With SevenNet-l3i5 in SevenNet 0.13.0, the density and mean nearest-neighbour distance were calculated for 8 crystals of space group C2/m. The table collects the results. The mean atomic mass is not a result of the calculations. It follows directly from the chemical formula.

| crystal | density (g/cm³) | mean atomic mass (u) | mean nearest-neighbour distance (Å) |
|---|---|---|---|
| Zr2V2ReW | 10.405 | 109 | 2.7570 |
| Cd4SeS3 | 6.003 | 78 | 2.7368 |
| V2PtP2Br2 | 6.282 | 74 | 2.4156 |
| YScIn2N4 | 6.652 | 52 | 2.3209 |
| Ba2TaBiO6 | 7.777 | 76 | 2.1930 |
| Mg2Cu3O5 | 5.322 | 32 | 1.9897 |
| In2Ge2O7 | 5.449 | 44 | 1.8366 |
| V2Zn2O7 | 4.104 | 31 | 1.8029 |

The highest density in the table belongs to Zr2V2ReW, at 10.405 g/cm³, and the lowest to V2Zn2O7, at 4.104 g/cm³. On the whole, density follows mean atomic mass: where the mean atomic mass is higher, the density tends to be higher. Not every pair follows this. Cd4SeS3 has a higher mean atomic mass than YScIn2N4, 78 u against 52 u, yet its density is lower: 6.003 g/cm³ against 6.652 g/cm³. For Cd4SeS3, the heavier atoms are outweighed by a larger volume per atom: 21.60 Å³ against 13.09 Å³ for YScIn2N4. This is why Cd4SeS3 is the less dense of the two. The 4 crystals that contain oxygen have a mean density of 5.663 g/cm³. For the others, the mean is 7.335 g/cm³.